Listed are 11 point defects in crystals that contain oxygen with their change in volume per atom and distance to the site's neighbours, as calculated with SevenNet-0 in SevenNet.

| crystal | crystal structure | defect | change in volume (%) | mean distance to neighbours (Å) |
|---|---|---|---|---|
| LiNbO3 | R3c | Bi-doped, cell of 40 atoms | 4.68 | 2.3756 |
| GaInO3 | P6_3/mmc | 5.56% F | 1.84 | 2.3108 |
| AlInO3 | R32 | 12.5% Cd | 3.38 | 2.2909 |
| Zr3Hf2O10 | I4/mmm | 10% N | 1.18 | 2.2561 |
| MgMoO4 | P2/c | 12.5% P | 10.46 | 2.2481 |
| PtO | P4_2/mmc | Au-doped, cell of 32 atoms | 0.84 | 2.2411 |
| BiVO4 | I4_1/a | Si-doped, cell of 24 atoms | −7.77 | 2.1391 |
| In2O3 | Pbca | Sn-doped, cell of 40 atoms | 0.27 | 2.1352 |
| LiTaO3 | R3c | Ag-doped, cell of 70 atoms | 0.44 | 2.1285 |
| SnO2 | P4_2/mnm | Al-doped, cell of 24 atoms | −2.90 | 1.9641 |
| SrTiO3 | cubic perovskite | 4.17% N | 0.68 | 1.9169 |

The change in volume per atom is largest for MgMoO4 with 12.5% P, at 10.46 %, and smallest for Si-doped BiVO4, at −7.77 %. A larger distance to the site's neighbours generally goes with a larger change in volume per atom in this set. Against this tendency, Si-doped BiVO4 has a larger distance to the site's neighbours than SrTiO3 with 4.17% N (2.1391 Å against 1.9169 Å) and still a smaller change in volume per atom (−7.77 % against 0.68 %). For Zr3Hf2O10 with 10% N and MgMoO4 with 12.5% P, the distance to the site's neighbours is nearly equal (2.2561 Å, 2.2481 Å), whereas the change in volume per atom is clearly not (1.18 %, 10.46 %).